Calculations with PET-OMAD-S in UPET 0.3.1 give the elastic constant C33, elastic constant C11 and formation energy for the 11 crystals that contain niobium in the table below.

| crystal | structure | C33 (GPa) | C11 (GPa) | formation energy (eV/atom) |
|---|---|---|---|---|
| Zr2Nb2RuN5 | R3m | 306.37 | 450 | -1.185 |
| TaNb2Ru3 | P4/mmm | 312.43 | 346 | -0.224 |
| NbRe2 | CdI2 type | 413.10 | 430 | -0.031 |
| Nb8In | I4/mmm | 196.67 | 165 | 0.029 |
| TiNbAl4CuRu | P-4m2 | 175.69 | 165 | -0.306 |
| NbAl3 | I4/mmm | 256.20 | 211 | -0.417 |
| NbCu3Te4 | I-42m | 71.85 | 71 | 0.004 |
| Ta4NbVN6 | P-6 | 624.84 | 477 | -1.265 |
| HfTiNbC3 | I4mm | 561.71 | 468 | -0.866 |
| NbV4Si3 | I4/mcm | 309.31 | 385 | -0.566 |
| Zr2Nb4C3 | P-3m1 | 286.21 | 313 | -0.570 |

As a rule of thumb, a higher elastic constant C11 goes with a lower formation energy in this table, with some exceptions. One exception: NbRe2 has a higher elastic constant C11 than NbAl3 (430 GPa against 211 GPa), while its formation energy is higher (-0.031 eV/atom against -0.417 eV/atom).